# Crystals of two elements: mean nearest-neighbour distance, density of states near the Fermi level and density

The table lists the mean nearest-neighbour distance, density of states near the Fermi level and density of 10 crystals of two elements. All values were calculated with PBE in GPAW.

```
crystal               mean nearest-neighbour distance (Å)  DOS within 0.2 eV of the Fermi level (states/eV per atom)  density (g/cm³)
SrAl4 (I4/mmm)                                       2.81                                                      0.248              2.9
ZnAg (R-3m)                                          2.80                                                      0.293              8.8
CaPd (CsCl type)                                     3.07                                                      0.409              5.5
GaIn (CsCl type)                                     3.12                                                      0.422              6.6
Sn2Pb (antifluorite)                                 3.23                                                      0.430              7.1
GaNi (CsCl type)                                     2.53                                                      0.449              8.6
SiSn (CsCl type)                                     3.02                                                      0.557              5.8
VIr3 (Cu3Au type)                                    2.71                                                      0.577             18.5
ZrPb3 (I4/mmm)                                       3.20                                                      0.641             10.8
NaS (zinc blende)                                    2.75                                                      3.017              1.4
```

The density of states near the Fermi level of NaS is the highest in this set, at 3.017 states/eV per atom. At the other end, SrAl4 has a density of states near the Fermi level of 0.248 states/eV per atom. Knowing the density of a crystal in this table does not help predict its density of states near the Fermi level. Densities obtained with PBE are usually slightly too low. The reason is that PBE gives volumes slightly larger than measured.